### Crystals that contain gallium: calculated volume per atom and density of states near the Fermi level

The following table reports calculated values of the volume per atom and density of states near the Fermi level for 13 crystals that contain gallium, obtained at the PBE level in VASP.

| crystal | structure | volume per atom (Å³) | DOS within 0.2 eV of the Fermi level (states/eV per atom) |
|---|---|---|---|
| SmGa3Pt | I-4m2 | 19.672 | 1.87 |
| LiLa2ZnGa2 | P-6m2 | 24.146 | 1.23 |
| GaFe3 | P6_3/mmc | 12.143 | 0.59 |
| LaGaIn | P-6m2 | 27.042 | 0.57 |
| NaGaCuS3 | Imm2 | 18.723 | 0.44 |
| Ga2Ni2Sn | P4/mbm | 15.306 | 0.44 |
| GaIn3Ag3Sb | Pm | 23.638 | 0.37 |
| KYGa2Sb2 | Pmm2 | 29.600 | 0.35 |
| Ta3Ga2 | P4/mbm | 16.754 | 0.33 |
| GaInCuO4 | R3m | 12.066 | 0.30 |
| GaSb2P3 | I-4m2 | 25.922 | 0.27 |
| GaInAsN | Pmm2 | 19.429 | 0.24 |
| Ga2B3Sb2N3 | Cm | 13.577 | 0.18 |

At one end of the range of volumes per atom stands KYGa2Sb2 with 29.600 Å³, at the other GaInCuO4 with 12.066 Å³. Within this table, the volume per atom and the density of states near the Fermi level show no clear relation to each other. A similar volume per atom does not guarantee a similar density of states near the Fermi level: SmGa3Pt and GaInAsN, with 19.672 Å³ and 19.429 Å³, have densities of states near the Fermi level of 1.87 states/eV per atom and 0.24 states/eV per atom.